The densities of states near the Fermi level shown for the following 12 crystals of two elements were obtained by calculation, with RPBE as the method and ABINIT 10.8.3 as the code. The crystal structures had been relaxed with PBEsol before these calculations. The mean atomic mass comes from the formula of each crystal rather than from the calculations.

```
crystal,mean atomic mass (u),DOS within 0.2 eV of the Fermi level (states/eV per atom)
Si7C (P3m1),26,0.09
Ge5Sn3 (P3m1),90,0.13
SnH4 (Cmcm),25,0.14
Si3Sn (Pmma),51,0.15
SiSn (P3m1),73,0.16
PbH4 (Cmcm),42,0.17
SiGe (I-4m2),50,0.36
MoN (NiAs type),55,0.47
TaSi (I-4m2),105,0.50
MgBi (WC type),117,0.52
W2Mo3 (Fmmm),131,0.54
TaW (Cmmm),182,0.72
```

Crystals with a higher density of states near the Fermi level tend to have a higher mean atomic mass as well. The trend does not hold for PbH4 and Ge5Sn3. Although PbH4 has a higher density of states near the Fermi level (0.17 states/eV per atom versus 0.13 states/eV per atom), its mean atomic mass is lower, at 42 u compared with 90 u. The same kind of exception appears for SiGe and SiSn. Of the two, SiGe has the higher density of states near the Fermi level, 0.36 states/eV per atom against 0.16 states/eV per atom, but its mean atomic mass is lower: 50 u against 73 u for SiSn. Of all entries, Si7C shows the lowest density of states near the Fermi level, 0.09 states/eV per atom, while TaW shows the highest, 0.72 states/eV per atom. On average, the density of states near the Fermi level is 0.15 states/eV per atom for the 4 crystals that contain tin, and 0.42 states/eV per atom for the rest.